For 14 crystals that contain zinc we give the band gap, formation energy and mean nearest-neighbour distance. All values were computed with PBEsol using SIESTA.

```
crystal         structure  band gap (eV)  formation energy (eV/atom)  mean nearest-neighbour distance (Å)
ZnAlGe               P4mm          0.000                      0.1720                                 2.65
Zn2AuRe            P4/mmm          0.000                      0.0473                                 2.70
ZnRuP2                R3m          0.000                      0.0582                                 2.27
ZnSn4S5            I4/mmm          0.000                     -0.4968                                 2.59
ZnCuF4               Cmmm          0.000                     -1.9493                                 2.00
ZnAgSb       half-Heusler          0.000                      0.1488                                 2.76
ZnSn2Te3            P-3m1          0.000                     -0.2309                                 3.02
Li6ZnCd              R-3m          0.000                     -0.1193                                 2.71
ZnCdSe2            P6_3mc          0.757                     -0.5497                                 2.51
Zn4CdSe5              R3m          0.964                     -0.5538                                 2.45
MgZn2GeO4            Ima2          1.032                     -1.6446                                 1.99
Zn3Cd3Se2S4          P3m1          1.285                     -0.6280                                 2.44
Zn4Se3S                Pm          1.651                     -0.6670                                 2.38
ZnGa4CdO8           F-43m          1.941                     -1.9131                                 2.01
```

The formation energy and the mean nearest-neighbour distance tend to rise together. The tendency does not hold for ZnAlGe and ZnSn2Te3. Although ZnAlGe has the higher formation energy of the two (0.1720 eV/atom, -0.2309 eV/atom), its mean nearest-neighbour distance of 2.65 Å is smaller than the 3.02 Å of ZnSn2Te3. Likewise, ZnRuP2 and ZnSn4S5 do not follow the pattern. ZnRuP2 has the higher formation energy, 0.0582 eV/atom against -0.4968 eV/atom. Its mean nearest-neighbour distance, however, is smaller than the one obtained for ZnSn4S5: 2.27 Å compared with 2.59 Å.